Listed below are the density of states near the Fermi level and work function of 13 single layers that contain oxygen. All values were calculated with PBE+D3(BJ) using VASP.

<table>
<tr><th>crystal</th><th>DOS within 0.2 eV of the Fermi level (states/eV per atom)</th><th>work function (eV)</th></tr>
<tr><td>RuCl2O</td><td>0.251</td><td>5.67</td></tr>
<tr><td>VMn3O8</td><td>0.289</td><td>6.59</td></tr>
<tr><td>Mn3CrO8</td><td>0.331</td><td>7.16</td></tr>
<tr><td>NbWO4</td><td>0.335</td><td>7.19</td></tr>
<tr><td>CoNiO4</td><td>0.433</td><td>7.73</td></tr>
<tr><td>CrNiO4</td><td>0.443</td><td>7.27</td></tr>
<tr><td>TaNbO4</td><td>0.502</td><td>6.87</td></tr>
<tr><td>TiBrO</td><td>0.530</td><td>4.77</td></tr>
<tr><td>TiClO</td><td>0.533</td><td>5.14</td></tr>
<tr><td>FeCoO4</td><td>0.585</td><td>7.51</td></tr>
<tr><td>CoO2</td><td>0.718</td><td>7.69</td></tr>
<tr><td>V2CO2</td><td>0.771</td><td>5.32</td></tr>
<tr><td>NbO2</td><td>0.777</td><td>7.06</td></tr>
</table>

No systematic connection between the work function and the density of states near the Fermi level can be made out from the values listed. For Mn3CrO8 and NbO2, the work function is almost the same (7.16 eV, 7.06 eV), whereas the density of states near the Fermi level is clearly different (0.331 states/eV per atom, 0.777 states/eV per atom). A density of states near the Fermi level of 0.777 states/eV per atom is calculated for NbO2, the highest value in the table. The lowest, 0.251 states/eV per atom, belongs to RuCl2O.